This brief covers 7 point defects in crystals that contain tin. The maximum atomic spin moment, change in volume per atom and substitution energy in the table come from my r2SCAN+rVV10 calculations in the unnamed plane-wave code.

\begin{tabular}{lrrrrr}
\hline
crystal & crystal structure & defect & max. spin moment of an atom (μB) & change in volume (\%) & substitution energy (eV) \\
\hline
AuSn & NiAs type & Fe-doped, cell of 32 atoms & 2.793 & -1.28 & 0.8 \\
SnO & P4/nmm & Cu-doped, cell of 32 atoms & 0.619 & -0.26 & 1.8 \\
Sn & diamond & Co-doped, cell of 32 atoms & 1.872 & -2.22 & 1.9 \\
Pt2Sn3S10 & C2/m & As-doped, cell of 45 atoms & 0.328 & -0.64 & 2.2 \\
Zr2AuIrSn2 & R3m & Fe-doped, cell of 24 atoms & 1.681 & -0.81 & 2.3 \\
Sr2SnO4 & Cmce & In-doped, cell of 28 atoms & 0.226 & 1.06 & 2.7 \\
SnS2 & CdI2 type & Ag-doped, cell of 27 atoms & 0.195 & -1.53 & 3.0 \\
\hline
\end{tabular}

The maximum atomic spin moment is largest for Fe-doped AuSn and smallest for Ag-doped SnS2, at 2.793 μB and 0.195 μB respectively. Where the substitution energy is higher, the maximum atomic spin moment is usually smaller. Co-doped Sn and Cu-doped SnO do not fit the tendency. With 1.9 eV against 1.8 eV, Co-doped Sn has the higher substitution energy, while its maximum atomic spin moment of 1.872 μB is larger than the 0.619 μB of Cu-doped SnO.